Calculated formation energy and lattice parameter a for crystals of space group Pnma that contain boron

The table lists the formation energy and lattice parameter a of 6 crystals of space group Pnma that contain boron, all calculated with PBEsol in GPAW.

| crystal | formation energy (eV/atom) | a (Å) |
|---|---|---|
| CoWB | -0.505 | 5.685 |
| FeB2 | -0.374 | 4.789 |
| CoB | -0.470 | 5.095 |
| MnB | -0.525 | 5.380 |
| TiB | -0.881 | 6.061 |
| CrB | -0.543 | 5.453 |

The formation energy spans from TiB, at -0.881 eV/atom, to FeB2, at -0.374 eV/atom. On the whole, the crystals with a higher formation energy are the ones with a smaller lattice parameter a. Take CoWB and MnB: the formation energy is higher for CoWB (-0.505 eV/atom against -0.525 eV/atom), but the lattice parameter a is larger (5.685 Å against 5.380 Å).